### The maximum shift of a host atom, density of states near the Fermi level and outward shift of the neighbours of tungsten vacancies

Using r2SCAN in the unnamed code, we calculated the maximum shift of a host atom, density of states near the Fermi level and outward shift of the neighbours of 9 tungsten vacancies, and the results are collected in the table below.

```
crystal   crystal structure                                                    defect  max. shift of a host atom (Å)  DOS within 0.4 eV of the Fermi level (states/eV per atom)  mean outward shift of neighbours (Å)
W3MoSi8                Cmmm                 W vacancy (site 1 of 2), cell of 35 atoms                            0.1                                                        0.1                                -0.040
W4Si5Ge3               Amm2       W vacancy (next to 6 Ge and 4 Si), cell of 23 atoms                            0.1                                                        0.2                                -0.033
TaW5Mo2                  Pm  W vacancy (next to 2 Mo, 2 Ta and 4 W), cell of 31 atoms                            0.1                                                        0.5                                -0.031
Ni3W2Si            P6_3/mmc                               W vacancy, cell of 35 atoms                            0.1                                                        0.8                                -0.015
AlW2N              P6_3/mmc                               W vacancy, cell of 31 atoms                            0.1                                                        0.5                                 0.060
VWN2                   Imm2                               W vacancy, cell of 31 atoms                            0.1                                                        0.3                                 0.063
WN                 wurtzite                               W vacancy, cell of 35 atoms                            0.3                                                        0.5                                 0.066
SrW4O12               Im-3m                               W vacancy, cell of 33 atoms                            0.4                                                        0.3                                 0.116
HfNbW2O8               P2/m                               W vacancy, cell of 23 atoms                            0.3                                                        0.2                                 0.118
```

For outward shift of the neighbours, the W vacancy in HfNbW2O8 sits at the upper end of the table with 0.118 Å and the W vacancy in W3MoSi8 at the lower end with -0.040 Å. Where the maximum shift of a host atom is larger, the outward shift of the neighbours is usually larger as well.

The comparison of the W vacancy in SrW4O12 with the W vacancy in HfNbW2O8 goes against the trend. With 0.4 Å to 0.3 Å, the W vacancy in SrW4O12 has the larger maximum shift of a host atom, but with 0.116 Å to 0.118 Å, its outward shift of the neighbours is the smaller of the two. The 3 crystals that contain silicon have a mean outward shift of the neighbours of -0.029 Å, against 0.065 Å for the rest.